Included here are 9 films with (100) faces that contain gallium, each with its band gap and mean nearest-neighbour distance. The calculations were carried out in the unnamed plane-wave code at the PBE level.

```
crystal           crystal structure    film  band gap (eV)  mean nearest-neighbour distance (Å)
Ga2InAs3(100)                  Imm2   4.1 Å          1.509                                2.467
La2AlGa3Ni2(100)               Cmmm  10.6 Å          0.000                                2.608
GaIn4Sb5(100)                 I-4m2   4.6 Å          0.754                                2.783
GaAlAs2(100)                 Pmn2_1  10.1 Å          0.846                                2.465
LaGa2Ni(100)                   Cmmm   8.5 Å          0.000                                2.592
Sc3GaN4(100)                 I4/mmm   6.7 Å          1.050                                2.175
YTaGa6(100)                    I4mm   8.0 Å          0.000                                2.768
Ga2TeS2(100)                 I4_1md   7.2 Å          1.998                                2.415
SrZrGa2Ag2(100)                Imm2   6.4 Å          0.000                                2.750
```

On the whole, mean nearest-neighbour distance and band gap move in opposite directions: where the mean nearest-neighbour distance is larger, the band gap tends to be smaller. One counter-example is GaIn4Sb5(100), whose mean nearest-neighbour distance of 2.783 Å is larger than the 2.608 Å of La2AlGa3Ni2(100). Even so, its band gap is larger, at 0.754 eV compared with 0.000 eV. Of the crystals listed, Sc3GaN4(100) has the smallest mean nearest-neighbour distance (2.175 Å) and GaIn4Sb5(100) the largest (2.783 Å).